**Crystals that contain phosphorus: c-axis product of resistivity and mean free path, basal-plane Drude plasma energy and volume per atom**

For 14 crystals that contain phosphorus, we collect here the c-axis product of resistivity and mean free path, basal-plane Drude plasma energy and volume per atom as obtained from r2SCAN calculations carried out in the unnamed code.

```
crystal	structure	c-axis product of resistivity and mean free path (×10⁻¹⁶ Ω m²)	basal-plane Drude plasma energy (eV)	volume per atom (Å³)
TaNbMoP3	P3m1	24.2	3.451	15.4
VWPC	R3m	20.7	4.454	12.1
HfTiPC	P3m1	19.5	3.626	14.0
SrRh2P2	I4/mmm	17.1	4.522	18.4
Hf2PC	R3m	13.8	3.257	19.4
ZrP2	P6/mmm	10.8	8.890	16.4
AlInP2	R-3m	10.7	4.754	18.4
TaWMoP3	P3m1	10.5	4.113	14.9
CaPd2P2	I4/mmm	9.6	4.449	16.7
AlP2	P6/mmm	8.6	12.368	15.4
TaWMoP3	R3	8.4	4.231	14.9
LiCd2P2	I4/mmm	7.3	2.277	21.0
Mo2PN	P-6m2	6.9	4.306	12.1
Mg2Ni3P	R-3m	6.0	3.643	12.6
```

The basal-plane Drude plasma energy does not follow the volume per atom in any recognizable way across these crystals. A similar volume per atom does not guarantee a similar basal-plane Drude plasma energy. For ZrP2 and CaPd2P2, the volumes per atom are 16.4 Å³ and 16.7 Å³, while the basal-plane Drude plasma energies are 8.890 eV and 4.449 eV.